Listed here are 14 films that contain germanium together with their work function and mean nearest-neighbour distance, each obtained from a PBE calculation in Quantum ESPRESSO.

| crystal | crystal structure | film | work function (eV) | mean nearest-neighbour distance (Å) |
|---|---|---|---|---|
| CoGe(110) | CsCl type | 8.3 Å | 4.61 | 2.45 |
| PdGe(001) | Pnma | 12.7 Å | 4.46 | 2.52 |
| RuGe(110) | CsCl type | 4.3 Å | 4.61 | 2.60 |
| WMoSi2Ge2(010) | Cmmm | 16.2 Å | 4.32 | 2.60 |
| Ru2SiGe(001) | P2_1 | 14.5 Å | 4.53 | 2.42 |
| AlRu2Ge2(001) | – | 7 Å, Ge at the surface | 4.40 | 2.59 |
| Rh3SiGe2(100) | – | 9 Å, Si at the surface | 4.87 | 2.42 |
| SrZrAl2Ge2(010) | Imm2 | 4.2 Å | 3.44 | 2.67 |
| VWMoSi2Ge(100) | – | 8 Å, V at the surface | 3.99 | 2.60 |
| Ti2SiGe(100) | C2/m | 8.9 Å | 3.73 | 2.63 |
| LaRhGe3(100) | I4mm | 6.7 Å | 3.92 | 2.60 |
| WSiGe(010) | – | 8 Å, Ge at the surface | 4.32 | 2.59 |
| W2Si3Ge(010) | Amm2 | 6.9 Å | 4.36 | 2.54 |
| MnNi2Ge(110) | Heusler | 6.2 Å | 4.55 | 2.46 |

On the whole, the work function runs against the mean nearest-neighbour distance. Where the mean nearest-neighbour distance is larger, the work function is usually smaller. Not every pair follows it, however. For RuGe(110) the mean nearest-neighbour distance is 2.60 Å and for W2Si3Ge(010) it is 2.54 Å, so RuGe(110) has the larger mean nearest-neighbour distance, but its work function of 4.61 eV is larger than the 4.36 eV found for W2Si3Ge(010). The largest work function in the set belongs to Rh3SiGe2(100) (4.87 eV), and the smallest belongs to SrZrAl2Ge2(010) (3.44 eV).